Here 12 point defects in crystals that contain oxygen are set side by side by their change in volume per atom and distance to the site's neighbours. Every value was computed with PET-OMat-S using UPET 0.3.1.

| crystal | crystal structure | defect | change in volume (%) | mean distance to neighbours (Å) |
|---|---|---|---|---|
| LaYO3 | P-3m1 | 16.7% Ba | 3.875 | 2.616 |
| Mg2TiO4 | spinel | 12.5% Cl | 8.951 | 2.447 |
| GaAgO2 | Pna2_1 | P-doped, cell of 32 atoms | 2.419 | 2.328 |
| CdSn5O6 | Pmm2 | Bi-doped, cell of 24 atoms | 0.318 | 2.251 |
| NaSn2BiO6 | R3 | In-doped, cell of 30 atoms | 0.953 | 2.203 |
| HfO2 | P4_2/nmc | 12.5% N, +1% biaxial strain in the (001) plane | 2.820 | 2.148 |
| MgZnO2 | P3m1 | 11.1% Fe | 0.428 | 2.031 |
| IrO2 | P4_2/mnm | Cr-doped, cell of 24 atoms | −0.575 | 1.999 |
| MnSe2O6 | P2_1/c | 25% Sb | 0.043 | 1.960 |
| ScAlMgO4 | R3m | Ti-doped, +0.5% biaxial strain in the (0001) plane, cell of 28 atoms | 1.312 | 1.958 |
| ZrTiO4 | C2/m | V-doped, cell of 36 atoms | −0.154 | 1.956 |
| Zr2SiGeO8 | P-4m2 | Al-doped, cell of 24 atoms | −5.027 | 1.745 |

The largest distance to the site's neighbours in the table belongs to LaYO3 with 16.7% Ba, at 2.616 Å, while Al-doped Zr2SiGeO8 sits at the other end with 1.745 Å. Broadly speaking, a larger change in volume per atom goes hand in hand with a larger distance to the site's neighbours in this table. Not every crystal follows suit. Although Ti-doped ScAlMgO4 exceeds Bi-doped CdSn5O6 in change in volume per atom, with 1.312 % against 0.318 %, its distance to the site's neighbours of 1.958 Å is smaller than that of Bi-doped CdSn5O6, which is 2.251 Å.